Here we look at 7 point defects in crystals that contain carbon. For each one, the table gives the density of states near the Fermi level, distance to the site's neighbours and change in volume per atom, calculated with r2SCAN using the unnamed plane-wave code.

```
crystal	crystal structure	defect	DOS within 0.4 eV of the Fermi level (states/eV per atom)	mean distance to neighbours (Å)	change in volume (%)
Ti2C	R-3m	N-doped, cell of 36 atoms	0.66	2.086	-0.5
V2GaC	P6_3/mmc	Ge-doped, cell of 32 atoms	0.57	2.792	-0.1
TiAlMo2C2	P6_3/mmc	25% V	0.43	2.023	-1.5
Ta2GaC	P6_3/mmc	Sn-doped, cell of 32 atoms	0.35	2.994	1.3
TaC	rock salt	Re-doped, cell of 32 atoms	0.31	2.226	-0.6
Zr2Al4C5	R-3m	N-doped, cell of 33 atoms	0.09	2.056	-0.9
Si2Ge3C	P3m1	Ga-doped, cell of 54 atoms	0.07	2.332	0.0
```

If we compare the density of states near the Fermi level with the change in volume per atom, no clear pattern appears. Knowing one of them here does not tell us much about the other.